The gap between filled and empty levels and defect formation energy of 7 point defects in crystals that contain titanium appear in the table that follows. They come from calculations with PBEsol, carried out in Quantum ESPRESSO.

| crystal | crystal structure | defect | gap between filled and empty levels (eV) | defect formation energy (eV) |
|---|---|---|---|---|
| HfTi2VO8 | P2/m | O vacancy (next to 2 Ti and 1 V), cell of 23 atoms | 0.0 | 4.64 |
| ZrHf2TiO8 | Pm | Zr-on-Hf antisite (site 2 of 2), cell of 24 atoms | 2.3 | 0.28 |
| Zr2HfTiO8 | Immm | Hf-on-Zr antisite, cell of 36 atoms | 2.6 | -0.43 |
| TiSiO4 | Cmmm | Ti-on-Si antisite, cell of 24 atoms | 1.4 | -0.83 |
| Mg4ZrTiO8 | C2/m | Mg vacancy (6-fold site), cell of 27 atoms | 0.4 | 8.42 |
| TiGeO4 | F-43m | Ti-on-Ge antisite, cell of 24 atoms | 3.9 | -4.19 |
| TiSi3C4 | Pmm2 | Ti vacancy, cell of 31 atoms | 0.0 | 6.53 |

The highest defect formation energy in the table belongs to the Mg vacancy in Mg4ZrTiO8, at 8.42 eV, and the lowest to the Ti-on-Ge antisite in TiGeO4, at -4.19 eV. Crystals with a larger gap between filled and empty levels tend, on the whole, to have a lower defect formation energy. This does not hold for every pair. Although the gap between filled and empty levels of the Mg vacancy in Mg4ZrTiO8 (0.4 eV) is larger than that of the O vacancy in HfTi2VO8 (0.0 eV), the defect formation energy of the Mg vacancy in Mg4ZrTiO8 is higher: 8.42 eV against 4.64 eV.